Table of density of states near the Fermi level and mean nearest-neighbour distance for single layers

Below are calculated values of the density of states near the Fermi level and mean nearest-neighbour distance for 12 single layers. The method is PBEsol, and the program is the unnamed code.

| crystal | DOS within 0.2 eV of the Fermi level (states/eV per atom) | mean nearest-neighbour distance (Å) |
|---|---|---|
| Mn2TeSe | 0.566 | 2.3991 |
| CdCuAsBr | 0.243 | 2.4910 |
| MnFePBr | 0.627 | 2.2877 |
| CdFePBr | 0.465 | 2.4491 |
| TaW2Se3S3 | 0.386 | 2.4436 |
| ReTeSe | 0.801 | 2.5412 |
| NbW2Se3S3 | 0.404 | 2.4417 |
| VW2Se3S3 | 0.405 | 2.4043 |
| Ga2TeSeS | 0.251 | 2.5296 |
| TaSnTe4 | 0.360 | 2.8024 |
| CdGeSe3 | 0.433 | 2.6177 |
| ZnCuAsBr | 0.240 | 2.4006 |

At the top of the range in density of states near the Fermi level stands ReTeSe, with 0.801 states/eV per atom. At the bottom stands ZnCuAsBr, with 0.240 states/eV per atom. No clear link between the density of states near the Fermi level and the mean nearest-neighbour distance can be seen here.